## Maximum shift of a host atom and defect formation energy of point defects in crystals that contain carbon

All maximum shift of a host atom and defect formation energy values in the following table come from PET-OMat-S calculations in UPET. The table covers 9 point defects in crystals that contain carbon.

```
crystal,crystal structure,defect,max. shift of a host atom (Å),defect formation energy (eV)
Hf4C3N,R-3m,"N-on-C antisite (site 1 of 2), cell of 32 atoms",0.03,-1.73
Zr4Al2CN,P-3m1,"Zr-on-Al antisite, cell of 32 atoms",0.18,0.89
ZrHfC2,P4/nmm,"C vacancy (next to 1 Hf and 5 Zr), cell of 31 atoms",0.09,1.32
Si7C,Cm,"C-on-Si antisite (site 7 of 7), −0.75% biaxial strain in the (001) plane, cell of 32 atoms",0.34,1.40
Zr6CN5,Cmmm,"N interstitial, cell of 25 atoms",0.21,2.68
SiC,P3m1,"C vacancy (site 4 of 5), cell of 39 atoms",0.06,2.94
Zr6AlSiC4,P-6m2,"Zr vacancy (site 1 of 3), cell of 35 atoms",0.43,5.39
SnC,wurtzite,"Sn vacancy, cell of 35 atoms",0.19,6.11
Si4SnC5,I-4m2,"Sn interstitial, cell of 51 atoms",1.63,10.06
```

The defect formation energy ranges from -1.73 eV for the N-on-C antisite in Hf4C3N up to 10.06 eV for the Sn interstitial in Si4SnC5. A larger maximum shift of a host atom tends to come with a higher defect formation energy here, although the pattern is not strict. There are exceptions, such as the Zr-on-Al antisite in Zr4Al2CN and the C vacancy in SiC: the Zr-on-Al antisite in Zr4Al2CN has the larger maximum shift of a host atom (0.18 Å against 0.06 Å), yet its defect formation energy is lower (0.89 eV against 2.94 eV). For the defect energies, the defects are neutral and any atom added or removed is exchanged with its pure element.